Calculations with HSE06 in VASP gave the minimum direct gap and ionisation energy shown here. The table contains 12 films that contain silicon. The structures used here come from an earlier relaxation with PBEsol.

```
crystal              crystal structure                               film  minimum direct gap (eV)  ionisation energy (eV)
SiGe3Br(010)                         –  13 Å, H-capped, Br at the surface                    0.946                     5.8
Mg5Si5Sb2As8(11-20)                  –            10 Å, Sb at the surface                    0.833                     5.0
SiGeSn(010)                         Cm                    8.3 Å, H-capped                    1.903                     5.0
Si2GeSn(11-20)                     R3m                    6.1 Å, H-capped                    2.139                     5.1
SiGeN2O(001)                      P2_1                             14.4 Å                    4.503                     7.4
SiGe3F(010)                          –   13 Å, H-capped, F at the surface                    0.930                     7.6
Si3Cl(111)                           –   9 Å, H-capped, Cl at the surface                    2.348                     6.2
SnSiO4(010)                     P2_1/c                              9.1 Å                    3.761                     9.1
TiSiC2(11-20)                      R3m                              9.5 Å                    1.801                     4.7
SiGeO4(100)                       Cmmm                             12.1 Å                    4.717                     9.3
CdSiCS(11-20)                     P3m1                             10.0 Å                    1.984                     5.2
SiO2(100)                       Pna2_1                             10.2 Å                    3.992                     8.0
```

A larger minimum direct gap tends to go with a higher ionisation energy. The rule does not hold for every pair. Si2GeSn(11-20) and SiGe3F(010) go against this tendency. Si2GeSn(11-20) has the larger minimum direct gap of the two (2.139 eV against 0.930 eV). Yet its ionisation energy is lower (5.1 eV against 7.6 eV). Among these crystals, the minimum direct gap is largest for SiGeO4(100) (4.717 eV). It is smallest for Mg5Si5Sb2As8(11-20) (0.833 eV). For the 4 crystals that contain oxygen, the minimum direct gap averages 4.243 eV. For all others it averages 1.611 eV.